Ran 7 crystals of space group Ima2 in UPET with PET-OMAD-S+D3(BJ). The table lists the resulting density, lattice parameter b and mean nearest-neighbour distance.

```
crystal   density (g/cm³)  b (Å)  mean nearest-neighbour distance (Å)
Al2SbAs              4.14   8.29                                2.495
Mg2SeS               2.82   8.10                                2.454
CO2                  2.66   6.35                                1.383
GaInSb2              5.85   8.84                                2.663
SiO2                 1.89   8.42                                1.616
AlInSbAs             5.10   8.54                                2.547
GeO2                 3.12   8.08                                1.745
```

Lattice parameter b and mean nearest-neighbour distance tend to rise together here. There are exceptions. SiO2 and Mg2SeS go against this. Lattice parameter b: 8.42 Å for SiO2, 8.10 Å for Mg2SeS. Mean nearest-neighbour distance: 1.616 Å for SiO2, 2.454 Å for Mg2SeS. So SiO2 has the larger lattice parameter b but the smaller mean nearest-neighbour distance. Lattice parameter b runs from 6.35 Å for CO2 up to 8.84 Å for GaInSb2.